## Work function and density of states near the Fermi level across a set of films that contain nickel

The table lists 11 films that contain nickel together with their work function and density of states near the Fermi level, as calculated with PBE in SIESTA. All geometries come from an earlier relaxation with LDA.

| crystal | crystal structure | film | work function (eV) | DOS within 0.2 eV of the Fermi level (states/eV per atom) |
|---|---|---|---|---|
| NiRu(100) | C2/m | 16.7 Å | 4.839 | 1.2 |
| Fe2CoNi(110) | P4/mmm | 6.8 Å | 4.342 | 1.1 |
| Ta2Ni(101) | I4/mcm | 9.4 Å | 3.733 | 1.0 |
| Ni3Sn4(001) | C2/m | 5.0 Å | 4.132 | 0.7 |
| Fe3NiB2(110) | Fmm2 | 3.5 Å | 4.233 | 0.7 |
| NiPdSiGe(010) | Pmn2_1 | 5.5 Å | 4.578 | 0.6 |
| TiNiCu(110) | I4mm | 8.7 Å | 4.261 | 0.6 |
| CoNiSi4(11-20) | R-3m | 5.6 Å | 4.714 | 0.6 |
| InNiCu(11-20) | P3m1 | 6.3 Å | 4.367 | 0.5 |
| CdNiO2(11-20) | P3m1 | 8.1 Å | 4.134 | 0.5 |
| Al5Ni2Cu2Pt(11-20) | P3m1 | 7.9 Å | 4.382 | 0.4 |

Knowing the work function of a crystal in this table tells us little about its density of states near the Fermi level.